**Calculated shear modulus and elastic constant C12 for crystals of space group I4/mmm**

The table below covers 8 crystals of space group I4/mmm. The shear modulus and elastic constant C12 in it were calculated with PET-OMat-S, using UPET 0.3.1. Keep in mind that the mean atomic mass comes from the formula, not from the calculations.

```json
[
  {"crystal": "Hf2CrN3", "mean atomic mass (u)": 75.2, "shear modulus (GPa)": 130.55, "C12 (GPa)": 161},
  {"crystal": "WGe2", "mean atomic mass (u)": 109.7, "shear modulus (GPa)": 123.76, "C12 (GPa)": 112},
  {"crystal": "Fe3Co2", "mean atomic mass (u)": 57.1, "shear modulus (GPa)": 86.88, "C12 (GPa)": 144},
  {"crystal": "NiCu2Ag", "mean atomic mass (u)": 73.4, "shear modulus (GPa)": 41.83, "C12 (GPa)": 123},
  {"crystal": "Ti2AlCu", "mean atomic mass (u)": 46.6, "shear modulus (GPa)": 38.14, "C12 (GPa)": 96},
  {"crystal": "Ni2Ir3Si10", "mean atomic mass (u)": 65.0, "shear modulus (GPa)": 37.89, "C12 (GPa)": 112},
  {"crystal": "HgPb2Te2Se", "mean atomic mass (u)": 158.2, "shear modulus (GPa)": 16.98, "C12 (GPa)": 28},
  {"crystal": "K3Fe2Cl7", "mean atomic mass (u)": 39.8, "shear modulus (GPa)": 10.42, "C12 (GPa)": 12}
]
```

Among these crystals, Hf2CrN3 has the highest elastic constant C12, 161 GPa, while K3Fe2Cl7 has the lowest, 12 GPa. There's a tendency here. Where the elastic constant C12 is higher, the shear modulus is usually higher as well. Not every crystal fits, though. NiCu2Ag has an elastic constant C12 of 123 GPa against 112 GPa for WGe2, but its shear modulus, at 41.83 GPa, is lower than the 123.76 GPa of WGe2.